This table records the electron affinity and band gap obtained for 10 films that contain gallium. All values were calculated with LDA in VASP 6.6.1.

| crystal | crystal structure | film | electron affinity (eV) | band gap (eV) |
|---|---|---|---|---|
| AgGaS2(110) | I-42d | 5.9 Å | 4.56 | 1.647 |
| MgGaInO4(11-20) | R3m | 8.3 Å | 4.43 | 1.858 |
| GaAlAs2(010) | Cm | 9.9 Å | 4.16 | 1.310 |
| AlGa4As5(010) | Cm | 4.0 Å | 3.96 | 1.518 |
| GaInSbAs(11-20) | P3m1 | 6.4 Å | 4.82 | 0.278 |
| GaInTe2(11-20) | R-3m | 4.2 Å | 4.98 | 0.380 |
| RbGaF4(100) | I-4m2 | 11.1 Å | 3.88 | 4.878 |
| Sc3Ga2N5(100) | C2/m | 13.9 Å | 4.08 | 0.950 |
| GaBP2(11-20) | R3m | 7.0 Å | 4.86 | 0.704 |
| AlGa2In2As5(010) | Cm | 4.1 Å | 3.90 | 1.518 |

As a tendency, the electron affinity was smaller for crystals with a larger band gap. AgGaS2(110) was an exception when compared with Sc3Ga2N5(100). Its band gap was larger, 1.647 eV against 0.950 eV, and yet its electron affinity was larger, 4.56 eV against 4.08 eV. MgGaInO4(11-20) also departed from the tendency when compared with AlGa4As5(010). Its band gap was larger (1.858 eV against 1.518 eV), but its electron affinity was larger (4.43 eV against 3.96 eV).